The table below lists substitution energy and distance to the site's neighbours for 9 point defects in crystals that contain aluminium, calculated with MACE-MPA-0 in MACE 0.3.16.

| crystal | crystal structure | defect | substitution energy (eV) | mean distance to neighbours (Å) |
|---|---|---|---|---|
| Al2GaInSb4 | P222 | Cd-doped, cell of 32 atoms | -0.1 | 3.183 |
| MgAlInO4 | R3m | Hg-doped, cell of 28 atoms | 7.4 | 2.215 |
| Al4C3 | R-3m | Sb-doped, cell of 63 atoms | 4.8 | 2.505 |
| AlBSb2 | R3m | Ge-doped, cell of 28 atoms | -1.1 | 2.719 |
| Al2GaN3 | R3 | Sn-doped, cell of 48 atoms | 1.8 | 2.073 |
| AlGa | Aem2 | In-doped, cell of 32 atoms | 0.3 | 2.871 |
| LaAl3Ag | I4mm | Sn-doped, cell of 45 atoms | 0.0 | 2.799 |
| Al3Pt2 | P-3m1 | Sn-doped, cell of 45 atoms | 1.3 | 2.901 |
| LaYAl2O6 | R32 | Bi-doped, cell of 40 atoms | 6.2 | 2.362 |

Substitution energy ranges from -1.1 eV for Ge-doped AlBSb2 to 7.4 eV for Hg-doped MgAlInO4. Crystals with a larger distance to the site's neighbours tend to have a lower substitution energy, though not without exceptions. Sn-doped Al3Pt2 goes against this: its distance to the site's neighbours is larger than that of Ge-doped AlBSb2 (2.901 Å against 2.719 Å), yet its substitution energy is higher (1.3 eV against -1.1 eV).

For the defects: neutral charge state, with the pure elements as the reservoir for exchanged atoms.